Table of density of states near the Fermi level, Debye temperature and longitudinal speed of sound for crystals that contain niobium

For 7 crystals that contain niobium, the density of states near the Fermi level, Debye temperature and longitudinal speed of sound were calculated with HSE06, using the unnamed code, and are listed below.

| crystal | structure | DOS within 0.2 eV of the Fermi level (states/eV per atom) | elastic Debye temperature (K) | longitudinal speed of sound (km/s) |
|---|---|---|---|---|
| NbCu6Mo | P4/mmm | 0.33 | 347.1 | 5.2 |
| NbGe2 | P6_222 | 0.33 | 505.7 | 6.3 |
| NbAl5Rh4 | P4/mmm | 0.23 | 521.0 | 6.7 |
| NbAl5Ni4 | P4/mmm | 0.26 | 519.8 | 6.8 |
| NbAl5Co4 | P4/mmm | 0.27 | 657.8 | 7.6 |
| NbO2 | I4_1/amd | 0.18 | 623.8 | 7.8 |
| NbV3C4 | Pm-3m | 0.40 | 967.3 | 10.1 |

In most cases, a higher Debye temperature goes with a higher longitudinal speed of sound. Compared with NbAl5Ni4, NbAl5Rh4 has a higher Debye temperature (521.0 K against 519.8 K) but a longitudinal speed of sound that is lower (6.7 km/s against 6.8 km/s). This pair runs against the tendency. The Debye temperature is highest for NbV3C4, at 967.3 K, and lowest for NbCu6Mo, at 347.1 K.